### Maximum shift of a host atom, outward shift of the neighbours and defect formation energy, point defects in crystals that contain silicon

Calculated maximum shift of a host atom, outward shift of the neighbours and defect formation energy of 8 point defects in crystals that contain silicon. Method MACE-MPA-0, program MACE.

| crystal | crystal structure | defect | max. shift of a host atom (Å) | mean outward shift of neighbours (Å) | defect formation energy (eV) |
|---|---|---|---|---|---|
| Zr2HfSiO8 | I-4 | Zr vacancy (4-fold site), cell of 23 atoms | 0.26 | 0.12 | 15.007 |
| Si2GeN4 | Cc | Ge-on-Si antisite (site 1 of 2), cell of 28 atoms | 0.10 | 0.09 | 2.291 |
| HfTi3Ni4Si4 | P-43m | Ni-on-Si antisite (site 2 of 2), cell of 24 atoms | 0.08 | 0.08 | 2.280 |
| WSiGe | I4mm | Ge-on-W antisite, cell of 27 atoms | 0.10 | 0.08 | 3.069 |
| CoNi2Si6 | P-3m1 | Si vacancy (next to 4 Ni), cell of 35 atoms | 0.07 | 0.04 | 0.838 |
| ZnCdSiO4 | I2_12_12_1 | Cd vacancy, cell of 27 atoms | 0.14 | 0.03 | 4.830 |
| HfSiC2 | P3m1 | C vacancy (site 4 of 6), cell of 35 atoms | 0.12 | -0.01 | 0.598 |
| Si3Sn | P-4m2 | Si-on-Sn antisite, cell of 32 atoms | 0.18 | -0.18 | 0.207 |

Crystals with a higher defect formation energy mostly have a larger outward shift of the neighbours. An exception is the Cd vacancy in ZnCdSiO4: its defect formation energy is higher than that of the Ni-on-Si antisite in HfTi3Ni4Si4 (4.830 eV against 2.280 eV), yet its outward shift of the neighbours is smaller (0.03 Å against 0.08 Å). The defects are neutral, and their energies refer to atoms exchanged with the pure elements.